Density of states near the Fermi level and formation energy across crystals of space group Cm

In this section we look at 9 crystals of space group Cm, whose density of states near the Fermi level and formation energy were calculated with PBE in CP2K 2026.2 and are given in the table below. We should add that the mean atomic mass does not come from the calculations, since it is fixed by the chemical formula alone.

| crystal | mean atomic mass (u) | DOS within 0.2 eV of the Fermi level (states/eV per atom) | formation energy (eV/atom) |
|---|---|---|---|
| Ti2Al3Cu | 40 | 0.738 | −0.33 |
| GeC | 42 | 0.155 | 0.67 |
| NbSi3Ge2C2 | 43 | 0.187 | 0.04 |
| Si3Ge5C2 | 47 | 0.066 | 0.34 |
| AlNiCu | 50 | 0.512 | −0.26 |
| Si3SnPbC3 | 56 | 0.281 | 0.63 |
| MoAsP | 67 | 0.312 | −0.36 |
| VW2CN2 | 76 | 0.355 | −0.60 |
| NbBiSe4 | 103 | 0.320 | −0.43 |

The table suggests that the formation energy generally runs against the density of states near the Fermi level: crystals whose density of states near the Fermi level is higher mostly have a formation energy that is lower. Ti2Al3Cu is one case that doesn't fit. Its density of states near the Fermi level of 0.738 states/eV per atom is higher than the 0.355 states/eV per atom of VW2CN2. Its formation energy of −0.33 eV/atom is higher than the −0.60 eV/atom of VW2CN2. The 3 crystals that contain germanium have a mean formation energy of 0.35 eV/atom, while the remaining ones average −0.23 eV/atom.